## Data set of gold-doped crystals that contain silicon with substitution energy and distance to the site's neighbours

The data set covers 9 gold-doped crystals that contain silicon. For each of them it gives the substitution energy and distance to the site's neighbours, calculated with PBEsol using GPAW 26.7.0.

| crystal | crystal structure | defect | substitution energy (eV) | mean distance to neighbours (Å) |
|---|---|---|---|---|
| NiPd2PtSi2 | P-4m2 | Au-doped, cell of 24 atoms | 1.3 | 2.683 |
| ZrCuSi2 | P4/nmm | Au-doped, cell of 32 atoms | 0.4 | 2.578 |
| Co8Si7Ge | R3 | Au-doped, cell of 32 atoms | 2.7 | 2.633 |
| CoIrSi4 | P4/mmm | Au-doped, cell of 24 atoms | 1.6 | 2.548 |
| HfNi2Si2 | I4/mmm | Au-doped, cell of 25 atoms | 1.6 | 2.408 |
| NiPtIr2Si4 | Pm | Au-doped, cell of 32 atoms | 1.7 | 2.636 |
| CoSi2 | R-3m | Au-doped, −1% biaxial strain in the (111) plane, cell of 24 atoms | 2.3 | 2.485 |
| NiCuSi | half-Heusler | Au-doped, cell of 24 atoms | 0.4 | 2.433 |
| PdPtSi | I-4m2 | Au-doped, cell of 24 atoms | 1.4 | 2.518 |

In this table, distance to the site's neighbours and substitution energy show no clear relation. The 3 crystals that contain cobalt have a mean substitution energy of 2.2 eV. For the others, the mean is 1.1 eV. Similar distance to the site's neighbours (2.633 Å for Au-doped Co8Si7Ge, 2.636 Å for Au-doped NiPtIr2Si4) goes here with a clearly different substitution energy (2.7 eV and 1.7 eV).